Using VASP with AM05, we calculated the maximum zone-centre phonon frequency without LO shift, band gap and mean nearest-neighbour distance of 6 crystals that contain lead. Here are the numbers. The mean atomic mass in the table comes straight from the formula, not from the calculations.

| crystal | structure | max. phonon at Γ, no LO shift (cm⁻¹) | band gap (eV) | mean atomic mass (u) | mean nearest-neighbour distance (Å) |
|---|---|---|---|---|---|
| TiSnPb2O6 | P4/mmm | 739.74 | 1.8 | 67.70 | 2.1296 |
| ScPb2BiO6 | Fm-3m | 763.38 | 1.9 | 76.43 | 2.2308 |
| SrPbO3 | cubic perovskite | 640.32 | 0.0 | 68.56 | 2.3095 |
| CaPbPBr | Pmm2 | 292.20 | 0.0 | 89.54 | 2.7283 |
| SrPbPBr | Pmm2 | 276.59 | 0.2 | 101.42 | 2.8128 |
| Ir3Pb | Cu3Au type | 172.94 | 0.0 | 195.96 | 2.8200 |

- As a rule of thumb for this table, the higher the maximum zone-centre phonon frequency without LO shift, the larger the band gap, although the trend is not strict.
- The trend does not hold for SrPbO3 and SrPbPBr. The maximum zone-centre phonon frequency without LO shift is 640.32 cm⁻¹ for SrPbO3 and 276.59 cm⁻¹ for SrPbPBr, while the band gap is 0.0 eV for SrPbO3, which is smaller than the 0.2 eV of SrPbPBr.
- The mean band gap is 1.2 eV for the group of 3 crystals that contain oxygen, against 0.1 eV outside that group.